# Results for crystals that contain manganese: maximum atomic spin moments

Calculated maximum atomic spin moments are given for 7 crystals that contain manganese. The calculations used PBE and were run in VASP. All calculations used geometries relaxed beforehand with PBEsol. The mean atomic mass is not a calculated quantity. It follows directly from the chemical formula.

```
crystal             max. spin moment of an atom (μB)  mean atomic mass (u)
Mn3In2Re3C2 (Pmmm)                               2.7                  97.7
Mn3GaN (Pm-3m)                                   1.8                  49.7
MnCoNiPt (Pmmm)                                  2.9                  91.9
VMnO3 (R32)                                      4.0                  30.8
Mn15Co (Pm-3m)                                   2.0                  55.2
MnFe2Ni9 (P4/mmm)                                3.2                  57.9
Mn3Zn4Mo (P4/mmm)                                3.1                  65.3
```

The largest maximum atomic spin moment in the table belongs to VMnO3 (4.0 μB), the smallest to Mn3GaN (1.8 μB). Sorting the crystals by maximum atomic spin moment gives no systematic ordering of the mean atomic mass.